I have now computed distance to the site's neighbours, density of states near the Fermi level and change in volume per atom for 8 point defects in crystals that contain magnesium with PBE, running SIESTA, and the results are collected in the following table.

| crystal | crystal structure | defect | mean distance to neighbours (Å) | DOS within 0.4 eV of the Fermi level (states/eV per atom) | change in volume (%) |
|---|---|---|---|---|---|
| LiMg2 | P-3m1 | Ag-doped, cell of 24 atoms | 3.1071 | 0.44 | -2.665 |
| Sr4LiMg | I422 | Cu-doped, cell of 24 atoms | 3.5028 | 0.98 | -2.524 |
| MgZn2 | P6_3/mmc | 25% Li | 3.0474 | 0.27 | -1.184 |
| Mg | hcp | 2.78% Ag | 3.1197 | 0.39 | -1.144 |
| Y2MgGe2 | P4/mbm | 25% Si | 2.4955 | 0.32 | -0.993 |
| BaMg4Si3 | P4/mmm | 8.33% Ge | 2.5221 | 0.17 | 0.353 |
| MgNi2O4 | I4_1/a | 25% Mn | 1.9225 | 0.32 | 1.216 |
| MgScGe2 | Amm2 | 25% Na | 2.9964 | 0.43 | 2.871 |

MgScGe2 with 25% Na comes out with the largest change in volume per atom in the table, 2.871 %, while the smallest change in volume per atom, -2.665 %, belongs to Ag-doped LiMg2. Broadly, a crystal with a larger change in volume per atom has a smaller distance to the site's neighbours in these results. The trend fails for MgScGe2 with 25% Na and Y2MgGe2 with 25% Si. MgScGe2 with 25% Na leads in change in volume per atom, 2.871 % to -0.993 %, and yet its distance to the site's neighbours of 2.9964 Å is larger than the 2.4955 Å of Y2MgGe2 with 25% Si.